## Results for crystals of space group R3m that contain phosphorus: elastic constant C13, formation energy and transverse speed of sound

The following table holds the elastic constant C13, formation energy and transverse speed of sound of 10 crystals of space group R3m that contain phosphorus. All values come from calculations with PET-OMAD-S in UPET 0.3.1.

```
crystal	C13 (GPa)	formation energy (eV/atom)	transverse speed of sound (km/s)
AlBP2	54.85	-0.22	4.913
InBP2	61.09	0.12	3.180
Ga3InBi3P	29.52	0.02	1.608
GaBP2	56.99	-0.18	4.137
Ga7As5P2	33.20	-0.33	2.774
In5As2P2N	39.74	-0.04	2.250
Al5As2P3	41.82	-0.51	3.670
ZnInPTe	30.12	-0.30	2.217
In2AsP	32.98	-0.19	2.310
Ga2In3As3P2	33.67	-0.23	2.434
```

In most cases a higher elastic constant C13 comes with a higher transverse speed of sound. A case that does not fit is the comparison of InBP2 (elastic constant C13 61.09 GPa, transverse speed of sound 3.180 km/s) with AlBP2 (elastic constant C13 54.85 GPa, transverse speed of sound 4.913 km/s), where the higher elastic constant C13 is accompanied by a lower transverse speed of sound. Along the series AlBP2 4.913 km/s, GaBP2 4.137 km/s, InBP2 3.180 km/s, where only one element moves down its group, the transverse speed of sound falls at each step. The mean transverse speed of sound is 4.077 km/s among the 3 crystals that contain boron and 2.466 km/s among the others.